### Data brief: electron affinity, band gap and ionisation energy of films with (001) faces

The electron affinity, band gap and ionisation energy of 7 films with (001) faces were computed at the LDA level with SIESTA 5.4.2. The table below gives the results. The calculations used structures relaxed beforehand with PBEsol.

```
crystal       crystal structure    film  electron affinity (eV)  band gap (eV)  ionisation energy (eV)
Ba2ZnO3(001)               C2/c  12.4 Å                    1.31          2.481                     3.8
PbTe(001)             rock salt   6.4 Å                    3.55          1.150                     4.7
HfTiO4(001)                P2_1   5.0 Å                    2.24          2.631                     4.9
Al4SiO8(001)               C2/m  14.8 Å                    4.44          2.504                     6.9
Al2O3(001)                 C2/m  21.9 Å                    4.10          2.867                     7.0
MgTa2O6(001)           P4_2/mnm  18.4 Å                    5.00          2.583                     7.6
TiGeO4(001)              I4_1/a   7.7 Å                    4.88          2.895                     7.8
```

The largest band gap in the table belonged to TiGeO4(001) (2.895 eV), the smallest to PbTe(001) (1.150 eV). A larger band gap tended to go with a higher ionisation energy. An exception appeared between Ba2ZnO3(001) and PbTe(001). The band gap was 2.481 eV for Ba2ZnO3(001) and 1.150 eV for PbTe(001), but the ionisation energy was 3.8 eV and 4.7 eV, so the ionisation energy of Ba2ZnO3(001) was lower. With an almost equal band gap, at 2.631 eV and 2.583 eV, HfTiO4(001) and MgTa2O6(001) still differed in the ionisation energy, at 4.9 eV and 7.6 eV.